Formation energy, elastic constant C11, elastic constant C33 and Poisson's ratio across a set of crystals that contain bismuth

The table below lists the formation energy, elastic constant C11, elastic constant C33 and Poisson's ratio of 14 crystals that contain bismuth, all calculated with r2SCAN in the unnamed code.

\begin{tabular}{lrrrrr}
\hline
crystal & structure & formation energy (eV/atom) & C11 (GPa) & C33 (GPa) & Poisson's ratio \\
\hline
Na3BiO4 & I-42m & -1.39 & 52.85 & 53.9 & 0.363 \\
ScAlBi2O6 & P-6m2 & -2.25 & 195.92 & 236.5 & 0.362 \\
In2AgBiSe2 & I-4m2 & -0.32 & 71.61 & 52.1 & 0.357 \\
BiVO4 & P4/nbm & -2.06 & 181.50 & 232.4 & 0.342 \\
In2CuBiSe2 & I-4m2 & -0.32 & 82.51 & 59.8 & 0.338 \\
Mg3Bi2 & P-3m1 & -0.31 & 70.76 & 77.8 & 0.318 \\
Al2InBiAs2 & P3m1 & -0.28 & 89.89 & 110.1 & 0.300 \\
Gd4BiSbO4 & P4/mmm & -2.87 & 134.77 & 115.8 & 0.296 \\
MgSn2Bi2 & R-3m & 0.01 & 77.41 & 54.5 & 0.275 \\
Ca2ScBiO6 & R-3 & -2.65 & 266.77 & 155.1 & 0.272 \\
Al2BiAs & P3m1 & -0.23 & 101.02 & 123.1 & 0.262 \\
Al2BiAs & P-4m2 & -0.25 & 110.85 & 89.4 & 0.255 \\
BaSrBiCl & P4/mmm & -1.76 & 52.33 & 81.9 & 0.246 \\
Li2NbBiO6 & R-3 & -2.04 & 243.44 & 227.8 & 0.242 \\
\hline
\end{tabular}

Comparing the Poisson's ratio with the elastic constant C33 across the table reveals no clear trend. Among all entries, the highest Poisson's ratio is found for Na3BiO4 and the lowest Poisson's ratio for Li2NbBiO6, with values of 0.363 and 0.242 respectively.